### Calculated band gap, electron affinity and ionisation energy: films with (010) faces

This table gives calculated values of the band gap, electron affinity and ionisation energy for 18 films with (010) faces. All values come from revTPSS calculations run in VASP. For the structure relaxation, r2SCAN was used, which is not the method behind the values shown here.

| crystal | crystal structure | film | band gap (eV) | electron affinity (eV) | ionisation energy (eV) |
|---|---|---|---|---|---|
| Mg3SnPb2Se6(010) | C2/m | 18.5 Å | 0.49 | 3.5 | 4.0 |
| ScTaO4(010) | P-1 | 15.3 Å | 2.51 | 1.0 | 3.5 |
| Al2GaAs2P(010) | Imm2 | 17.8 Å | 1.02 | 4.3 | 5.3 |
| PbTe(010) | NiAs type | 7.7 Å | 0.73 | 4.1 | 4.9 |
| Sr2PdO3(010) | Immm | 8.0 Å | 0.23 | 3.0 | 3.2 |
| ZrHfO4(010) | Pc | 5.2 Å | 4.20 | 3.1 | 7.3 |
| PbF2(010) | Pnma | 7.7 Å | 4.56 | 2.0 | 6.5 |
| Cd3Se2S(010) | Cmc2_1 | 11.0 Å | 1.43 | 4.4 | 5.8 |
| In3Sb2As(010) | Imm2 | 6.8 Å | 0.34 | 4.4 | 4.8 |
| Y2Si2O7(010) | P2_1/c | 16.2 Å | 4.46 | 1.9 | 6.4 |
| CaC2(010) | C2/c | 8.2 Å | 2.28 | 3.1 | 5.4 |
| PbSO3(010) | P2_1/m | 10.6 Å | 3.26 | 2.8 | 6.1 |
| In3AsP2(010) | Imm2 | 18.9 Å | 0.77 | 4.2 | 5.0 |
| Al2InSb2As(010) | Cm | 8.7 Å | 0.94 | 4.0 | 4.9 |
| V2O5(010) | Pmmn | 17.5 Å | 1.07 | 5.5 | 6.6 |
| KClO3(010) | P2_1/m | 11.2 Å | 5.56 | 1.2 | 6.7 |
| Al4GaSb5(010) | Imm2 | 10.9 Å | 0.56 | 4.2 | 4.8 |
| Sc3AlInN5(010) | Imm2 | 9.0 Å | 0.97 | 2.9 | 3.9 |

The band gap ranges from 0.23 eV for Sr2PdO3(010) to 5.56 eV for KClO3(010). Crystals with a larger band gap tend to have a higher ionisation energy as well. One exception is ScTaO4(010), whose band gap of 2.51 eV is larger than the 0.77 eV of In3AsP2(010), whilst its ionisation energy, 3.5 eV, is lower than 5.0 eV.